This table summarises the mean nearest-neighbour distance and energy above the bulk of 10 sheets that contain tungsten. Each value comes from a CHGNet 0.3.0+D3(BJ) calculation run in the chgnet package.

\begin{tabular}{lrrr}
\hline
crystal & form & mean nearest-neighbour distance (Å) & energy above the bulk (J/m²) \\
\hline
ZnWO4 & single layer & 1.8826 & 0.41 \\
WMo2S6 & 2 layers & 2.4056 & 0.49 \\
WMoS4 & single layer & 2.4090 & 0.48 \\
W2SeS3 & single layer & 2.4294 & 0.51 \\
W2TeS3 & single layer & 2.4532 & 0.53 \\
WSeS & single layer & 2.4559 & 0.54 \\
W2Se3S & single layer & 2.4766 & 0.52 \\
WMoSe4 & 2 layers & 2.5334 & 0.54 \\
WSe2 & single layer & 2.5403 & 0.52 \\
WTeSe & 3 layers & 2.6153 & 0.64 \\
\hline
\end{tabular}

In terms of energy above the bulk, the extremes are WTeSe (0.64 J/m²) and ZnWO4 (0.41 J/m²). Crystals with a larger mean nearest-neighbour distance generally have a higher energy above the bulk as well, although the trend is not without exceptions. The tendency does not hold for WSe2 and WSeS. The mean nearest-neighbour distance is 2.5403 Å for WSe2 and 2.4559 Å for WSeS, while the energy above the bulk is 0.52 J/m² and 0.54 J/m² respectively, so the energy above the bulk of WSe2 is lower. For the 6 entries that contain selenium, the mean energy above the bulk comes to 0.55 J/m². For all other entries it is 0.48 J/m².